## Calculated maximum atomic spin moments of crystals that contain oxygen

For 13 crystals that contain oxygen, the maximum atomic spin moments were calculated with PBE. The calculations were run in VASP, and the results are collected in the table. Prior to these calculations, the structures were relaxed with PBEsol. Unlike the other columns, the mean atomic mass follows directly from the formula.

```
crystal	structure	mean atomic mass (u)	max. spin moment of an atom (μB)
Cu2SiO4	I4_1/amd	31.3	0.6
Fe2O3	R-3c	31.9	0.9
RuPbO3	I4/mcm	71.3	1.0
HfV3O8	C2/m	38.3	1.0
VRuO3	R3c	40.0	1.1
Sr3ZrTiRuO9	P3m1	43.1	1.4
La2CoO4	I4/mmm	57.2	1.9
Co5CuO8	F-43m	34.7	2.4
CaFePbBiO6	F-43m	60.8	2.4
SrCaFeBiO6	F-43m	48.9	2.4
GaFeO3	R32	34.7	4.0
Mn2NiO3	P-3m1	36.1	4.1
Mg3MnZn2O6	P3m1	29.6	4.3
```

No clear relation between maximum atomic spin moment and mean atomic mass is seen in this table. The maximum atomic spin moment of Mg3MnZn2O6, 4.3 μB, is the largest value in the table. At the other end, 0.6 μB is obtained for Cu2SiO4. Among the listed crystals, 3 contain ruthenium. Their mean maximum atomic spin moment is 1.2 μB, against 2.4 μB for the others.

Not all of these crystals are necessarily possible to make. Calculations of this kind cannot show this, and some of the crystals exist only on paper.